Lattice parameter a and minimum direct gap across crystals of space group P-43m that contain nitrogen

The table below gives lattice parameter a and minimum direct gap for 6 crystals of space group P-43m that contain nitrogen, all calculated with rSCAN using VASP.

| crystal | a (Å) | minimum direct gap (eV) |
|---|---|---|
| ScIn3N4 | 4.965 | 1.45 |
| GaIn3N4 | 4.872 | 0.30 |
| AlIn3N4 | 4.831 | 0.91 |
| InB3N4 | 4.005 | 3.87 |
| ScB3N4 | 3.964 | 3.96 |
| AlB3N4 | 3.815 | 4.19 |

Lattice parameter a ranges from 3.815 Å for AlB3N4 up to 4.965 Å for ScIn3N4. Crystals with a larger lattice parameter a mostly have a smaller minimum direct gap, though not in every case. One exception is ScIn3N4: its lattice parameter a is larger than that of GaIn3N4 (4.965 Å against 4.872 Å), yet its minimum direct gap is larger (1.45 eV against 0.30 eV). Averaged over the 3 crystals that contain boron, the lattice parameter a is 3.928 Å, against 4.889 Å for the rest.